A comparison of electronic permittivity and band gap among crystals that contain potassium

This section collects the electronic permittivity and band gap of 7 crystals that contain potassium. Every value was obtained from PBE calculations carried out in Quantum ESPRESSO. Structural relaxation had been carried out with PBEsol before the properties were calculated.

| crystal | structure | electronic relative permittivity | band gap (eV) |
|---|---|---|---|
| K2PtCl6 | Fm-3m | 3.38 | 1.75 |
| KNbO3 | Amm2 | 5.49 | 1.99 |
| KNO2 | Cm | 2.08 | 2.47 |
| K4Br3Cl | Im-3m | 2.85 | 4.32 |
| K2TiCl6 | Fm-3m | 3.48 | 2.10 |
| KNbO3 | P4mm | 5.70 | 1.63 |
| KMgF3 | cubic perovskite | 2.10 | 7.37 |

The electronic permittivity ranges from 2.08 for KNO2 to 5.70 for KNbO3 (P4mm). Sorting the crystals by electronic permittivity reveals a general tendency for the band gap to be smaller where the electronic permittivity is higher.

A counterexample is provided by KNbO3 (Amm2), whose electronic permittivity of 5.49 is higher than the 3.38 of K2PtCl6, while its band gap of 1.99 eV is larger than that of K2PtCl6, which is 1.75 eV. The electronic permittivity is nearly identical for KNO2 and KMgF3, at 2.08 and 2.10, but their band gap differs markedly, being 2.47 eV and 7.37 eV respectively.